## Crystals of 5 elements, calculated formation energies

The table lists the formation energies of 12 crystals of 5 elements, as calculated with PBE in GPAW. No calculation is needed for the mean atomic mass, which is given by the formula.

```
crystal         structure  formation energy (eV/atom)  mean atomic mass (u)
LaZnTlMoO6          F-43m                      −1.933                    60
Cs2AgAuI3Cl3         Amm2                      −0.985                   106
KNaTaNbO6            Pmm2                      −2.576                    43
ZrHfSiGeO8            I-4                      −2.769                    42
AlGaIn4As2P4         C222                      −0.313                    69
K2CdPbSbP              Pm                      −0.276                    92
HfSi2GeN4O2            P1                      −1.323                    40
ZnCu4HgSi2Se8          C2                      −0.336                    76
MnCu2SnSe2S2      P-42_1m                      −0.360                    65
LaScTiSnO6          F-43m                      −2.787                    45
Sr2Pb2BiAs2Cl3         Cm                      −1.083                   105
Ge2BiSbTe2Se3          Cm                      −0.179                   108
```

In general, the mean atomic mass is higher where the formation energy is higher. This does not hold for every pair. AlGaIn4As2P4 has a higher formation energy than Cs2AgAuI3Cl3 (−0.313 eV/atom against −0.985 eV/atom), but a lower mean atomic mass (69 u against 106 u). Another exception is given by HfSi2GeN4O2 and LaScTiSnO6. The higher formation energy is found for HfSi2GeN4O2 (−1.323 eV/atom against −2.787 eV/atom), but its mean atomic mass of 40 u is lower than the 45 u of LaScTiSnO6. Averaged over the 5 crystals that contain oxygen, the formation energy is −2.278 eV/atom. For the remaining crystals, the average is −0.505 eV/atom. Calculations of this kind do not show whether all of these crystals can be made. Some of them exist only on paper.